For 11 crystals of space group Pnnm, the minimum optical phonon frequency, maximum zone-centre phonon frequency without LO shift and volume per atom given below were calculated with SevenNet-0 using SevenNet. The mean atomic mass is given by the composition alone and requires no calculation of the crystal.

```
crystal    min. optical phonon at Γ (cm⁻¹)  mean atomic mass (u)  max. phonon at Γ, no LO shift (cm⁻¹)  volume per atom (Å³)
Ca3In2Bi4                             14.9                131.75                                 130.3                  33.0
Ca3In2Sb4                             11.8                 92.99                                 145.7                  31.3
CuPdSn2                               41.2                101.85                                 207.8                  20.1
RuAs2                                 63.5                 83.64                                 228.5                  17.3
NiCuSn2                               33.5                 89.91                                 228.6                  18.4
CoCuSn2                               47.4                 89.97                                 229.0                  18.2
CaCl2                                 22.1                 36.99                                 235.5                  29.3
MgCl2                                 41.2                 31.74                                 285.0                  22.6
Ca3In2P4                              38.7                 52.64                                 289.8                  24.2
AlGaCu2O4                             51.9                 35.97                                 750.0                  10.8
CoB4                                  92.5                 20.43                                 915.8                   7.4
```

The volume per atom ranges from 7.4 Å³ for CoB4 to 33.0 Å³ for Ca3In2Bi4. Crystals with a larger volume per atom generally have a lower minimum optical phonon frequency. Take MgCl2 and NiCuSn2. The volume per atom of MgCl2 is larger, 22.6 Å³ against 18.4 Å³, but its minimum optical phonon frequency, 41.2 cm⁻¹, is higher than that of NiCuSn2, 33.5 cm⁻¹. The 4 crystals that contain calcium have a mean volume per atom of 29.4 Å³. For the others, the mean is 16.4 Å³.